### Calculated values of Drude plasma energy, c-axis product of resistivity and mean free path and density for crystals that contain copper

The table below lists the Drude plasma energy, c-axis product of resistivity and mean free path and density of 9 crystals that contain copper. I calculated all values with PBEsol in VASP.

```
crystal,structure,Drude plasma energy (eV),c-axis product of resistivity and mean free path (×10⁻¹⁶ Ω m²),density (g/cm³)
TiAl2Cu,R3m,4.04,30.828,4.621
SrCuO2,P4/mmm,4.10,2114.790,5.843
AlCo2Cu,P4/mmm,4.26,10.575,7.822
Ni2CuRu,R3m,5.39,11.958,10.137
Al4CuIr,I422,5.67,15.850,6.705
NiCu3,P4/mmm,6.46,8.226,9.361
Al2Cu3Ag,P3m1,7.29,9.607,7.160
CuIr2W,P4/mmm,7.30,8.423,18.937
CuAu2,I4/mcm,7.66,8.464,16.454
```

- The density ranges from 4.621 g/cm³ for TiAl2Cu to 18.937 g/cm³ for CuIr2W.
- A higher density usually goes with a smaller c-axis product of resistivity and mean free path here.
- The tendency does not hold for Ni2CuRu and Al2Cu3Ag. The density of Ni2CuRu is 10.137 g/cm³ and that of Al2Cu3Ag is 7.160 g/cm³, but the c-axis product of resistivity and mean free path of Ni2CuRu, 11.958 ×10⁻¹⁶ Ω m², is larger than the 9.607 ×10⁻¹⁶ Ω m² of Al2Cu3Ag.
- The tendency is likewise broken by CuAu2 and NiCu3: the density is higher for CuAu2 (16.454 g/cm³) than for NiCu3 (9.361 g/cm³), but the c-axis product of resistivity and mean free path is larger for CuAu2 (8.464 ×10⁻¹⁶ Ω m²) than for NiCu3 (8.226 ×10⁻¹⁶ Ω m²).